This table holds calculated band gap, mean nearest-neighbour distance and energy above the bulk for 6 sheets that contain platinum. The calculations used rev-vdW-DF2 and were run in CP2K.

| crystal | form | band gap (eV) | mean nearest-neighbour distance (Å) | energy above the bulk (J/m²) |
|---|---|---|---|---|
| HfPtS4 | 2 layers | 0.9 | 2.4374 | 0.28 |
| HfPt3Te4Se4 | single layer | 0.3 | 2.6252 | 0.42 |
| ZrPtP2F2 | single layer | 0.0 | 2.1573 | 0.28 |
| PtSnSe3S | 2 layers | 0.6 | 2.5277 | 0.43 |
| PtSnS4 | single layer | 1.3 | 2.4459 | 0.37 |
| PtTe | 4 layers | 0.0 | 2.6555 | 0.62 |

Crystals with a larger mean nearest-neighbour distance mostly have a higher energy above the bulk as well. An exception: HfPt3Te4Se4 has a larger mean nearest-neighbour distance than PtSnSe3S (2.6252 Å against 2.5277 Å), yet its energy above the bulk of 0.42 J/m² is lower than the 0.43 J/m² of PtSnSe3S.